Crystals of space group Imm2 compared by lattice parameter a, minimum direct gap and effective hole mass

For 6 crystals of space group Imm2 the table gives lattice parameter a, minimum direct gap and effective hole mass. The numbers were calculated with SCAN, run in VASP.

| crystal | a (Å) | minimum direct gap (eV) | hole mass (mₑ) |
|---|---|---|---|
| MgCd2S3 | 4.09 | 2.20 | 0.508 |
| YAl3InN5 | 3.01 | 1.98 | 0.486 |
| YSc3InN5 | 3.26 | 1.11 | 0.458 |
| MgCd2Se3 | 4.30 | 1.63 | 0.385 |
| MgCd2Te3 | 4.61 | 1.61 | 0.278 |
| SiGe9 | 4.00 | 0.44 | 0.056 |

Looking at minimum direct gap, the range runs from 0.44 eV for SiGe9 up to 2.20 eV for MgCd2S3. On the whole, the crystals with a larger minimum direct gap are also the ones with a larger effective hole mass.

The trend fails for MgCd2Se3 and YSc3InN5. MgCd2Se3 leads in minimum direct gap, 1.63 eV to 1.11 eV, and yet its effective hole mass of 0.385 mₑ is smaller than the 0.458 mₑ of YSc3InN5. The 3 crystals that contain cadmium have a mean minimum direct gap of 1.81 eV. For the others it is 1.18 eV.